Density and volume per atom computed for crystals of two elements

The table lists density and volume per atom for 11 crystals of two elements, calculated with r2SCAN in the unnamed plane-wave code. Mean atomic masses are obtained from the formulas, not from the calculations.

```
crystal	structure	density (g/cm³)	mean atomic mass (u)	volume per atom (Å³)
LiOs	CsCl type	14	99	12
Ta3N2	P-3m1	14	114	14
Hg8H	R-3m	12	178	24
SrRe	R-3m	11	137	21
CuRu	CsCl type	11	82	13
Ti3O	P6_3/mcm	5	40	14
ZnS	P3m1	4	49	20
TiH	zinc blende	4	24	10
Al2O3	corundum	4	20	8
AlN	Cm	3	20	10
SiC2	P-3m1	3	17	9
```

On the whole, mean atomic mass follows volume per atom. Entries with a larger volume per atom mostly show a higher mean atomic mass. Compare Ti3O (volume per atom 14 Å³, mean atomic mass 40 u) with LiOs (volume per atom 12 Å³, mean atomic mass 99 u). Here the crystal with the larger volume per atom has the lower mean atomic mass. Of all entries, Hg8H has the largest volume per atom, 24 Å³, and Al2O3 the smallest, 8 Å³.